The table below lists the band gap and electron affinity of 11 films that contain tellurium, calculated with LDA in SIESTA 5.4.2. Geometries were taken from a previous relaxation with PBEsol.

| crystal | crystal structure | film | band gap (eV) | electron affinity (eV) |
|---|---|---|---|---|
| TeSe5(100) | C2 | 5.3 Å | 0.4 | 5.6 |
| GaTlTe2(101) | I4/mcm | 5.3 Å | 0.7 | 4.3 |
| MnZnCdTe3(010) | Imm2 | 4.4 Å | 0.5 | 4.3 |
| AuGe2SbTe5(11-20) | P3m1 | 4.2 Å | 0.4 | 4.2 |
| Cd3HgTe4(010) | Cm | 9.2 Å | 1.5 | 3.9 |
| Zn4TeSe2S(11-20) | P3m1 | 10.0 Å | 1.8 | 3.8 |
| Sb4Te5Se(010) | Cm | 4.2 Å | 1.2 | 3.7 |
| Mg4TeSe3(010) | Cm | 10.7 Å | 2.4 | 3.6 |
| RbHfAgTe3(010) | P2_1/m | 8.3 Å | 1.1 | 3.6 |
| YInTeSe(11-20) | R3m | 8.4 Å | 0.9 | 3.4 |
| MgCd3Te4(11-20) | R3m | 4.6 Å | 2.4 | 3.3 |

- Of all entries, TeSe5(100) has the largest electron affinity, at 5.6 eV, while MgCd3Te4(11-20) has the smallest electron affinity, at 3.3 eV.
- A larger electron affinity mostly goes together with a smaller band gap in this table.
- A counterexample is given by Zn4TeSe2S(11-20) and YInTeSe(11-20). Although Zn4TeSe2S(11-20) has the larger electron affinity (3.8 eV against 3.4 eV), a larger band gap is obtained for it (1.8 eV against 0.9 eV).
- This is also observed for Cd3HgTe4(010) and RbHfAgTe3(010). Here, Cd3HgTe4(010) is found to have the larger electron affinity of the two (3.9 eV, against 3.6 eV for RbHfAgTe3(010)), but a band gap of 1.5 eV, which is larger than the 1.1 eV of RbHfAgTe3(010).